Crystals that contain cobalt compared by shear modulus, minimum optical phonon frequency and Debye temperature

This table covers 15 crystals that contain cobalt. The shear modulus, minimum optical phonon frequency and Debye temperature shown for each were calculated with MACE-MPA-0, with MACE as the code.

| crystal | shear modulus (GPa) | min. optical phonon at Γ (cm⁻¹) | elastic Debye temperature (K) |
|---|---|---|---|
| FeCoB (Pbcm) | 146.1 | 141 | 687.49 |
| Ti4CoNi3Si4 (Pm) | 84.3 | 118 | 542.78 |
| Al2Co6C (P4/mmm) | 87.9 | 122 | 527.05 |
| CoRu (NiAs type) | 127.7 | 110 | 495.70 |
| Co3NiPtRu5 (P4mm) | 130.7 | 62 | 466.61 |
| Co5NiIr2 (C2/m) | 129.6 | 88 | 461.51 |
| Fe3CoNi5Pd3 (Pmm2) | 88.0 | 93 | 440.66 |
| FeCoNi (I4mm) | 71.9 | 134 | 431.87 |
| CoNi2Cu3 (Pmmm) | 75.2 | 94 | 429.80 |
| TaCoIrRu (Pmmm) | 145.3 | 98 | 418.42 |
| ThCo2Si2 (I4/mmm) | 81.1 | 119 | 406.21 |
| Ta2Co7Mo4 (R3m) | 88.9 | 66 | 396.09 |
| Eu3CoO4 (Pm-3m) | 62.3 | -125 | 372.90 |
| CoCuTe4 (P2_1/c) | 39.0 | 62 | 262.06 |
| Co3CuTe4 (P2/m) | 33.1 | 44 | 250.64 |

Looking at the minimum optical phonon frequency, FeCoB comes out on top with 141 cm⁻¹, and Eu3CoO4 comes last with -125 cm⁻¹. Broadly speaking, the crystals whose minimum optical phonon frequency is higher are also the ones whose Debye temperature is higher. For ThCo2Si2 against Co3NiPtRu5 it works the other way: the higher minimum optical phonon frequency belongs to ThCo2Si2 (119 cm⁻¹ against 62 cm⁻¹), but the Debye temperature of ThCo2Si2 is lower (406.21 K against 466.61 K). A further exception shows up for FeCoNi and CoRu. With 134 cm⁻¹ against 110 cm⁻¹, FeCoNi has the higher minimum optical phonon frequency of the two, while its Debye temperature (431.87 K) is lower than that of CoRu (495.70 K). Keep in mind when reading the phonon table that a negative frequency is really an imaginary one, and it signals that this form of the structure is not stable.